## Calculated mean nearest-neighbour distance, surface energy and work function for films that contain magnesium

What follows is a table of 11 films that contain magnesium. The mean nearest-neighbour distance, surface energy and work function in it were calculated at the r2SCAN level with VASP.

| crystal | crystal structure | film | mean nearest-neighbour distance (Å) | surface energy (J/m²) | work function (eV) |
|---|---|---|---|---|---|
| MgGaIn2(110) | I-4m2 | 4.4 Å | 2.9985 | 0.6 | 4.054 |
| LiMgPdSn(110) | F-43m | 9.1 Å | 2.7155 | 0.9 | 3.614 |
| Mg2Sc(10-10) | P6_3/mmc | 5.5 Å | 3.1144 | 0.9 | 3.533 |
| Mg2Cu(010) | Fddd | 6.7 Å | 2.5933 | 1.1 | 3.764 |
| MgGaAu2(10-10) | P6_3/mmc | 3.8 Å | 2.6732 | 1.2 | 4.261 |
| MgAlPt2(001) | P2_1 | 5.0 Å | 2.5640 | 1.3 | 4.117 |
| MgAl2Cu(001) | Cmcm | 14.1 Å | 2.5262 | 1.6 | 4.366 |
| MgZnCdO3(100) | P2_1/m | 5.5 Å | 2.0118 | 1.9 | 4.018 |
| MgZn2CdO4(010) | Amm2 | 8.0 Å | 1.8450 | 2.3 | 5.077 |
| MgCd3O4(010) | Amm2 | 4.3 Å | 2.0463 | 2.3 | 5.335 |
| MgZnO2(010) | Cmmm | 11.7 Å | 1.9126 | 3.5 | 5.163 |

The largest work function in the table belongs to MgCd3O4(010) (5.335 eV). The smallest belongs to Mg2Sc(10-10) (3.533 eV). Surface energy and work function broadly move in the same direction in this set: a higher surface energy tends to come with a larger work function. MgZnCdO3(100) and MgGaAu2(10-10) go against the trend. The surface energy is higher for MgZnCdO3(100) (1.9 J/m² versus 1.2 J/m²), but the work function of MgZnCdO3(100) (4.018 eV) is smaller than that of MgGaAu2(10-10) (4.261 eV). Among the 4 crystals that contain oxygen, the mean work function is 4.898 eV. The remaining crystals give 3.958 eV.